The table lists lattice parameter c and effective hole mass for 9 crystals of space group P6_3/mmc that contain oxygen. All values were calculated with PBEsol in SIESTA 5.4.2.

| crystal | c (Å) | hole mass (mₑ) |
|---|---|---|
| ScAgO2 | 12.3475 | 1.51 |
| LuAuO2 | 12.1773 | 0.69 |
| GaInO3 | 12.0532 | 1.53 |
| GaBiO3 | 12.0389 | 1.26 |
| AlInO3 | 11.9052 | 1.43 |
| ScGaO3 | 11.6781 | 1.04 |
| LuGaO3 | 11.6370 | 1.11 |
| NaTaO2 | 11.5835 | 0.62 |
| LiTaO2 | 10.4690 | 0.64 |

There is a tendency here. A larger effective hole mass mostly means a larger lattice parameter c. The tendency does not hold for AlInO3 and LuAuO2. The effective hole mass is 1.43 mₑ for AlInO3 and 0.69 mₑ for LuAuO2. The lattice parameter c is 11.9052 Å for AlInO3 and 12.1773 Å for LuAuO2, so smaller for AlInO3. The largest effective hole mass in the table belongs to GaInO3. The smallest belongs to NaTaO2.